The table below lists the formation energy and lattice parameter c of 7 crystals of space group P31m that contain oxygen. All values were calculated with r2SCAN in VASP.

| crystal | formation energy (eV/atom) | c (Å) |
|---|---|---|
| Zn6Te5O | -0.6517 | 6.75 |
| Cd5CuO6 | -1.0471 | 5.38 |
| MgCd3Cu2O6 | -1.1656 | 5.49 |
| ZnCd5O6 | -1.2575 | 5.62 |
| MgCd3Co2O6 | -1.3965 | 5.63 |
| MgCd5O6 | -1.4697 | 5.63 |
| MgZn2Cd3O6 | -1.5784 | 5.65 |

I looked for a link between lattice parameter c and formation energy but found none that was clear in these data. For the 3 crystals that contain zinc, the mean lattice parameter c came to 6.01 Å, compared with 5.53 Å for all the others. At the top end, the lattice parameter c of Zn6Te5O was 6.75 Å. At the bottom end was Cd5CuO6, with a lattice parameter c of 5.38 Å.